For 10 crystals of space group Pmm2, the table reports the degree of spin polarisation near the Fermi level and density of states near the Fermi level, computed at the LDA level in FLEUR MaX-R8.1. Prior to these calculations, all structures had been relaxed using PBEsol. The column of mean atomic mass is computed from composition, not from the calculations.

| crystal | mean atomic mass (u) | degree of spin polarisation (%) | DOS within 0.2 eV of the Fermi level (states/eV per atom) |
|---|---|---|---|
| Ni3Ir | 92.1 | 25 | 1.949 |
| NiPd2Rh | 93.6 | 8 | 1.920 |
| NiPd2Pt | 116.7 | 31 | 1.865 |
| MnNiPd2 | 81.6 | 26 | 1.351 |
| Co3Ir | 92.3 | 4 | 1.294 |
| Co3Ni2Pt3 | 109.9 | 51 | 1.261 |
| Co3Ni2Cu3 | 60.6 | 67 | 1.198 |
| CoCu2Ag | 73.5 | 60 | 0.896 |
| CoCu3 | 62.4 | 52 | 0.842 |
| VAgSeO | 63.4 | 33 | 0.620 |

Values of the degree of spin polarisation near the Fermi level lie between 4 %, for Co3Ir, and 67 %, for Co3Ni2Cu3. Across the table, the density of states near the Fermi level mostly falls as the degree of spin polarisation near the Fermi level rises, though not in every case. Co3Ni2Cu3 and VAgSeO run against the tendency: with a degree of spin polarisation near the Fermi level of 67 % against 33 %, Co3Ni2Cu3 has the higher degree of spin polarisation near the Fermi level, whereas its density of states near the Fermi level, 1.198 states/eV per atom against 0.620 states/eV per atom, is higher.